# Results for crystals that contain oxygen: densities

We calculated densities for 8 crystals that contain oxygen with PBE in the unnamed code, and the results are collected in the table below. The mean atomic mass column is worked out from the formula and is not an output of the calculations.

```
crystal  structure  density (g/cm³)  mean atomic mass (u)
La3O        P6/mmm             6.79                   108
MgZn4O       P-3m1             3.88                    50
As3O2         Cmmm             4.86                    51
BaSr2O2       Fmmm             2.78                    69
SeO         P4/mmm             6.33                    47
ZrPb2O5     P6/mmm             6.71                    73
In3O2         R-3m             6.56                    75
ScSi2O3     I4/mmm             3.42                    25
```

Sorting by mean atomic mass mostly sorts by density as well: crystals with a higher mean atomic mass generally show a higher density. BaSr2O2 and SeO are a case where it does not hold. BaSr2O2 has 69 u for mean atomic mass and SeO has 47 u, yet the density of BaSr2O2 is lower, at 2.78 g/cm³ against 6.33 g/cm³. BaSr2O2 has the heavier atoms, but SeO is still denser. The atoms of BaSr2O2 each take up 41.2 Å³, while those of SeO take up 12.4 Å³.